### Computed mean nearest-neighbour distance, density of states near the Fermi level and surface energy of films that contain nitrogen

This table lists mean nearest-neighbour distance, density of states near the Fermi level and surface energy for 10 films that contain nitrogen. All values were calculated with PBE in Quantum ESPRESSO.

```
crystal           crystal structure    film  mean nearest-neighbour distance (Å)  DOS within 0.2 eV of the Fermi level (states/eV per atom)  surface energy (J/m²)
Hf2Ti2CN3(11-20)               R-3m   7.8 Å                                 2.10                                                        0.5                    2.8
TaN(10-10)                    P-62m   7.6 Å                                 2.09                                                        0.4                    2.7
Ti3CN2(001)                    Immm  18.2 Å                                 2.10                                                        0.4                    2.6
VWN2(100)                      Imm2   8.5 Å                                 2.06                                                        0.4                    2.5
NbVCN(11-20)                   P3m1   8.7 Å                                 2.03                                                        0.7                    2.5
TaWN2(100)                     Imm2   8.8 Å                                 2.14                                                        0.4                    2.2
WMo3N2(010)                    Imm2   6.4 Å                                 2.08                                                        0.7                    2.0
Nb3VC2N2(11-20)               P-6m2   7.3 Å                                 2.04                                                        0.5                    1.6
ZrN(001)                  rock salt   6.9 Å                                 2.23                                                        0.3                    1.4
Ti4CN3(110)                  P4/mmm  10.7 Å                                 2.08                                                        0.5                    1.3
```

No clear trend links mean nearest-neighbour distance and surface energy in these data.